Crystals of space group Pmm2: calculated density and mean nearest-neighbour distance

The table below gives the density and mean nearest-neighbour distance for 9 crystals of space group Pmm2, all of them calculated with revTPSS in VASP.

| crystal | density (g/cm³) | mean nearest-neighbour distance (Å) |
|---|---|---|
| Al3Ru2W3 | 12.0 | 2.6195 |
| TiGeSeO2 | 5.0 | 2.1130 |
| Ca2Ag2SbAs | 5.6 | 2.7822 |
| TiPbSeO2 | 6.9 | 2.1743 |
| Al2In2SbAs2P | 4.6 | 2.5118 |
| CdCuSnO3 | 5.3 | 2.0003 |
| HgPbTeSe | 6.7 | 2.8188 |
| SiGeSn2 | 5.1 | 2.5419 |
| Ca2Li2SbAs | 3.4 | 2.7376 |

In this table I find no clear relation between the mean nearest-neighbour distance and the density. Of the crystals in the table, HgPbTeSe has the largest mean nearest-neighbour distance, 2.8188 Å, and CdCuSnO3 has the smallest, 2.0003 Å.